Here you will find 6 crystals with the Heusler structure, each with its bulk modulus, lattice parameter a and elastic constant C44 as calculated in the unnamed code at the PBEsol level.

```
crystal  bulk modulus (GPa)  a (Å)  C44 (GPa)
Al2FeRh              202.40   5.82      130.2
In2CoCu              127.22   6.26       64.9
Ga2CoCu              161.74   5.80       88.1
Al2CoCu              161.88   5.77      120.7
MnGaNi2              182.62   5.71      125.7
TaCuRu2              257.53   6.07      133.9
```

TaCuRu2 has the highest bulk modulus in the table, at 257.53 GPa, and In2CoCu the lowest, at 127.22 GPa. In this table, the bulk modulus follows the elastic constant C44 step by step: both give the same order of crystals throughout. On average, the bulk modulus comes to 150.28 GPa for the 3 crystals that contain cobalt and to 214.18 GPa for the remaining ones.